The band gaps of crystals that contain zirconium from calculation

The following table reports calculated values of the band gaps for 7 crystals that contain zirconium, obtained at the PW91 level in Quantum ESPRESSO. Before these calculations, all structures were relaxed using PBE. The column of mean atomic masses derives from the formulas and not from the calculations. Calculations with PW91 usually underestimate band gaps relative to measurement.

| crystal | band gap (eV) | mean atomic mass (u) |
|---|---|---|
| ZrHf2TiO8 (I-42m) | 3.35 | 52.01 |
| ZrTaIr2Si2 (Pmn2_1) | 0.00 | 118.80 |
| ZrHfGe2O8 (I-4) | 3.94 | 45.25 |
| ZrZn4Si2GeN8 (P1) | 2.35 | 37.10 |
| Zr2Hf2NbN5 (I4/mmm) | 0.00 | 70.24 |
| ZrHfNb2WN5 (Imm2) | 0.00 | 70.94 |
| Zr2HfO6 (C2) | 4.63 | 50.77 |

On the whole, the band gap and the mean atomic mass move in opposite directions: where the band gap is larger, the mean atomic mass is usually lower. One departure from the trend concerns Zr2HfO6 and ZrZn4Si2GeN8. Although the band gap of Zr2HfO6 is larger, at 4.63 eV compared with 2.35 eV, its mean atomic mass is higher, 50.77 u against 37.10 u. Averaged over the 3 crystals that contain oxygen, the band gap is 3.97 eV, while the other crystals average 0.59 eV.